### Worked example: formation energy, band gap and lattice parameter c of crystals of space group P312

We start from a table of 7 crystals of space group P312. For each one it gives the formation energy, band gap and lattice parameter c, as calculated with r2SCAN+rVV10 in the unnamed code.

```json
[
  {"crystal": "SrMnWO6", "formation energy (eV/atom)": -2.59, "band gap (eV)": 2.48, "c (Å)": 5.3184},
  {"crystal": "KLiMnCl6", "formation energy (eV/atom)": -1.66, "band gap (eV)": 1.71, "c (Å)": 6.7313},
  {"crystal": "SrMnTeO6", "formation energy (eV/atom)": -2.11, "band gap (eV)": 2.29, "c (Å)": 5.3788},
  {"crystal": "SrBiSbO6", "formation energy (eV/atom)": -1.84, "band gap (eV)": 2.29, "c (Å)": 5.3196},
  {"crystal": "KNaMnCl6", "formation energy (eV/atom)": -1.66, "band gap (eV)": 1.70, "c (Å)": 6.3337},
  {"crystal": "KMnAgCl6", "formation energy (eV/atom)": -1.32, "band gap (eV)": 0.52, "c (Å)": 6.2869},
  {"crystal": "KMnCuCl6", "formation energy (eV/atom)": -1.35, "band gap (eV)": 0.00, "c (Å)": 6.7318}
]
```

Crystals with a larger lattice parameter c mostly have a smaller band gap. Not every pair follows this. Although KLiMnCl6 has a larger lattice parameter c than KMnAgCl6 (6.7313 Å against 6.2869 Å), its band gap is larger (1.71 eV against 0.52 eV). Looking down the lattice parameter c column, the largest value belongs to KMnCuCl6 (6.7318 Å) and the smallest to SrMnWO6 (5.3184 Å). Look at KNaMnCl6 (lattice parameter c 6.3337 Å, band gap 1.70 eV) and KMnAgCl6 (lattice parameter c 6.2869 Å, band gap 0.52 eV): close in the one, clearly apart in the other. Splitting the table helps: the 4 crystals that contain potassium average 6.5209 Å in lattice parameter c, while the others average 5.3389 Å.